**Minimum direct gaps of crystals of three elements**

This table holds calculated minimum direct gaps of 8 crystals of three elements. Method: PBE+D3(BJ), program: GPAW 26.7.0. All geometries come from an earlier relaxation with PBEsol. The atomic mass column is taken from the chemical formula alone.

| crystal | structure | mean atomic mass (u) | minimum direct gap (eV) |
|---|---|---|---|
| AgBiO2 | C2/m | 87 | 1.953 |
| Ca3BiN | Pm-3m | 69 | 0.361 |
| ZnSnN2 | Pna2_1 | 53 | 0.197 |
| MgSnO2 | P2_1/m | 44 | 2.337 |
| ZnGeN2 | Pna2_1 | 42 | 1.914 |
| MgZnO2 | P-4m2 | 30 | 1.988 |
| ZnSiN2 | Pna2_1 | 30 | 3.666 |
| MgAl2O4 | Imma | 20 | 4.786 |

A smaller minimum direct gap is mostly found in crystals whose mean atomic mass is higher. AgBiO2 does not fit this trend. Its mean atomic mass is higher than that of ZnSnN2 (87 u against 53 u), yet its minimum direct gap is larger (1.953 eV against 0.197 eV).